## Calculated mean nearest-neighbour distance and layer spacing across sheets that contain phosphorus

Listed below are 10 sheets that contain phosphorus with their mean nearest-neighbour distance and layer spacing, all calculated with PET-MAD-S 1.6+D3(BJ) in UPET.

| crystal | form | mean nearest-neighbour distance (Å) | layer spacing (Å) |
|---|---|---|---|
| P2S3 | 2 layers | 2.1228 | 4.8579 |
| ZnAl2P2I2 | 2 layers | 2.3897 | 6.0693 |
| B4PN3 | 5 layers | 1.5093 | 3.9744 |
| ZnPS3 | 2 layers | 2.1311 | 6.4526 |
| AgBiPCl | 2 layers | 2.6540 | 7.1993 |
| Ti2AsPCl2 | 2 layers | 2.4419 | 5.9285 |
| Zn2PBr | 3 layers | 2.3530 | 6.8264 |
| Zn2PI | parallel, I over P | 2.3956 | 7.4760 |
| CdHgPCl | 2 layers | 2.5333 | 6.9481 |
| AgBiP2Se6 | 4 layers | 2.3328 | 6.6861 |

Values of layer spacing range from 3.9744 Å for B4PN3 up to 7.4760 Å for Zn2PI. Sorting by mean nearest-neighbour distance shows a tendency: the larger the mean nearest-neighbour distance, the larger the layer spacing, with some departures. For Ti2AsPCl2 (mean nearest-neighbour distance 2.4419 Å, layer spacing 5.9285 Å) and Zn2PBr (mean nearest-neighbour distance 2.3530 Å, layer spacing 6.8264 Å), the tendency fails: the larger mean nearest-neighbour distance belongs to Ti2AsPCl2, yet its layer spacing is smaller. Close in mean nearest-neighbour distance, at 2.3897 Å and 2.3956 Å, the crystals ZnAl2P2I2 and Zn2PI still differ markedly in layer spacing, with 6.0693 Å and 7.4760 Å.